The following table gives the bulk modulus and mean nearest-neighbour distance for 6 crystals with the bcc structure. Every entry is the result of an LAK calculation performed with VASP.

```
crystal  bulk modulus (GPa)  mean nearest-neighbour distance (Å)
W                     307.3                                2.758
Cr                    261.6                                2.479
Mo                    243.9                                2.768
Ta                    195.1                                2.912
Nb                    159.8                                2.912
Na                     15.7                                3.644
```

On the whole, crystals with a higher bulk modulus have a smaller mean nearest-neighbour distance, although there are exceptions. A counterexample: W (bulk modulus 307.3 GPa, mean nearest-neighbour distance 2.758 Å) and Cr (bulk modulus 261.6 GPa, mean nearest-neighbour distance 2.479 Å). The bulk modulus of W is higher, yet its mean nearest-neighbour distance is larger.